Calculated values: gap between filled and empty levels and outward shift of the neighbours of point defects in crystals that contain oxygen

Below are 8 point defects in crystals that contain oxygen with their gap between filled and empty levels and outward shift of the neighbours. The values come from calculations with r2SCAN, run in VASP.

```
crystal    crystal structure                                      defect  gap between filled and empty levels (eV)  mean outward shift of neighbours (Å)
ScAsO4              I4_1/amd                 O vacancy, cell of 35 atoms                                     3.599                                -0.249
SiGeSn2O8                 C2         Ge-on-Sn antisite, cell of 24 atoms                                     3.497                                -0.197
TiVO3                    R3c                 O vacancy, cell of 39 atoms                                     0.504                                -0.034
Ta2O5                   Cmmm   O vacancy (site 2 of 3), cell of 27 atoms                                     0.969                                -0.024
Y2Ti2O7                Fd-3m   O vacancy (next to 4 Y), cell of 43 atoms                                     0.455                                -0.014
HfGeO4                I4_1/a                Ge vacancy, cell of 23 atoms                                     1.253                                 0.121
Rb2Sn2O3                R-3m  Rb vacancy (site 2 of 2), cell of 27 atoms                                     0.000                                 0.152
MoPO5                   P4/n                 P vacancy, cell of 27 atoms                                     0.000                                 0.195
```

Most pairs of crystals follow one pattern. The one with the larger outward shift of the neighbours has the smaller gap between filled and empty levels. An exception is the Ge vacancy in HfGeO4. It has a larger outward shift of the neighbours than the O vacancy in TiVO3 (0.121 Å and -0.034 Å), yet a larger gap between filled and empty levels (1.253 eV and 0.504 eV).